I ran r2SCAN calculations in VASP for 15 crystals that contain tin, and the table gives the resulting band gaps. Before these calculations, the structures were relaxed with a different method, rev-vdW-DF2. Note that the mean atomic mass column comes from the chemical formula, not from the calculations.

```
crystal        structure  band gap (eV)  mean atomic mass (u)
Si5SnPbC5           P3m1          0.000                 43.87
ZnCu2SnO4           I4mm          0.000                 46.90
ZnSnN2              P3m1          0.000                 53.03
ZnSnO2                Cm          1.910                 54.02
TiSn3S8               Pm          0.152                 55.04
GeSnO2              P4mm          0.914                 55.83
CrWSn2S8            Pmm2          0.000                 60.81
SnC          zinc blende          0.915                 65.36
CdSn3O4             P4mm          0.492                 66.57
CdSn5O6             P4mm          0.216                 66.83
Pt2Si3Sn2C3          R3m          0.000                 74.79
SnS                 Cmce          0.770                 75.38
VGaSn2               R3m          0.000                 89.52
PtSn2Se5S             Cm          0.736                 95.49
Ge2Sn3Pb3C4         P3m1          0.000                 97.59
```

I see no clear relation between the band gap and the mean atomic mass in this table.